# Formation energies for crystals that contain nitrogen

The table below gives calculated formation energies for 15 crystals that contain nitrogen, obtained with PBEsol as implemented in VASP 6.6.1. Please note that the mean atomic mass is fixed by the formula alone and is not one of the calculated quantities.

| crystal | formation energy (eV/atom) | mean atomic mass (u) |
|---|---|---|
| ZrHf5N6 (P2/m) | -1.9820 | 89 |
| TaVN (Cm) | -1.0483 | 82 |
| Ta2Nb3WC3N3 (P31m) | -0.8590 | 75 |
| LuYN2 (P4/mmm) | -1.9621 | 73 |
| Ba3FeN3 (P6_3/m) | -0.6587 | 73 |
| Ta3Nb4N7 (C2/m) | -1.1720 | 72 |
| Mn3AgN (P-4m2) | -0.1671 | 57 |
| TaV2N3 (P-3m1) | -1.1363 | 54 |
| GaIn4As3N8 (P3m1) | 0.2489 | 54 |
| Nb2MoN3 (C2/m) | -0.9248 | 54 |
| Y3Al2N5 (Immm) | -1.3627 | 39 |
| K10BrN3 (P-6m2) | 0.1610 | 37 |
| KTiCuN2 (P-4m2) | -0.6720 | 36 |
| Sc2GaN3 (C2/m) | -1.4136 | 34 |
| Al7GaN8 (P4/mmm) | -1.2516 | 23 |

Across these entries, mean atomic mass does not follow formation energy in any obvious way. GaIn4As3N8 has the highest formation energy of all entries, at 0.2489 eV/atom. At the other end is ZrHf5N6, with -1.9820 eV/atom.

Whether each of these crystals can be made is not shown by the calculations, and some of them exist only on paper.